Results for films that contain lithium: surface energy, mean nearest-neighbour distance and minimum direct gap

Listed below are 9 films that contain lithium with their surface energy, mean nearest-neighbour distance and minimum direct gap. All values were calculated with r2SCAN in the unnamed plane-wave code.

| crystal | crystal structure | film | surface energy (J/m²) | mean nearest-neighbour distance (Å) | minimum direct gap (eV) |
|---|---|---|---|---|---|
| LiBr(001) | rock salt | 13.8 Å | 0.156 | 2.675 | 5.8 |
| LiNbO3(0001) | R-3 | 9.5 Å | 0.331 | 1.913 | 4.5 |
| Li3AlGa2Se3S3(010) | Cm | 5.5 Å | 0.470 | 2.354 | 2.0 |
| Li2S(110) | antifluorite | 8.1 Å | 0.580 | 2.400 | 4.1 |
| Li2O(001) | Pnma | 14.6 Å | 0.715 | 1.906 | 3.1 |
| Li2PdO2(010) | Immm | 3.8 Å | 0.720 | 1.919 | 2.1 |
| Li2SiO3(110) | Cmc2_1 | 9.2 Å | 1.693 | 1.685 | 5.3 |
| LiSiNO(100) | Pca2_1 | 13.1 Å | 1.761 | 1.694 | 4.3 |
| LiAlO2(11-20) | R-3m | 11.2 Å | 2.306 | 1.889 | 4.3 |

Where the surface energy is higher, the mean nearest-neighbour distance is mostly smaller. An exception is seen with Li2S(110) and LiNbO3(0001): Li2S(110) has the higher surface energy (0.580 J/m² against 0.331 J/m²), yet its mean nearest-neighbour distance (2.400 Å) is larger than that of LiNbO3(0001) (1.913 Å). The tendency is also broken by LiAlO2(11-20) and Li2SiO3(110). Although a higher surface energy is found for LiAlO2(11-20) (2.306 J/m², compared with 1.693 J/m² for Li2SiO3(110)), its mean nearest-neighbour distance, 1.889 Å, is larger than the 1.685 Å of Li2SiO3(110). The surface energy is highest for LiAlO2(11-20) (2.306 J/m²) and lowest for LiBr(001) (0.156 J/m²). Averaged over the 6 crystals that contain oxygen, the surface energy comes to 1.254 J/m². The other crystals give a mean of 0.402 J/m².